For 7 crystals of space group Pnma, the table gives the formation energy and minimum direct gap as calculated with PBE in Quantum ESPRESSO. The mean atomic mass follows from the formula alone and is not a result of the calculations.

| crystal | mean atomic mass (u) | formation energy (eV/atom) | minimum direct gap (eV) |
|---|---|---|---|
| SrI2 | 113.81 | −1.85 | 3.814 |
| ZrPbS3 | 78.92 | −1.16 | 1.355 |
| In2SiO5 | 42.21 | −1.99 | 2.182 |
| CdAl2O4 | 32.91 | −2.31 | 2.412 |
| Ga2SiO5 | 30.94 | −2.16 | 3.259 |
| Mg3PN | 23.58 | −0.75 | 1.618 |
| Al2SiO5 | 20.26 | −2.91 | 5.100 |

- The minimum direct gap mostly decreases as the formation energy increases: a higher formation energy usually comes with a smaller minimum direct gap.
- Compared with CdAl2O4, SrI2 has a higher formation energy (−1.85 eV/atom against −2.31 eV/atom) but a larger minimum direct gap (3.814 eV against 2.412 eV), contrary to the trend.
- For the 3 crystals that contain silicon, we find a mean minimum direct gap of 3.514 eV. The remaining crystals average 2.300 eV.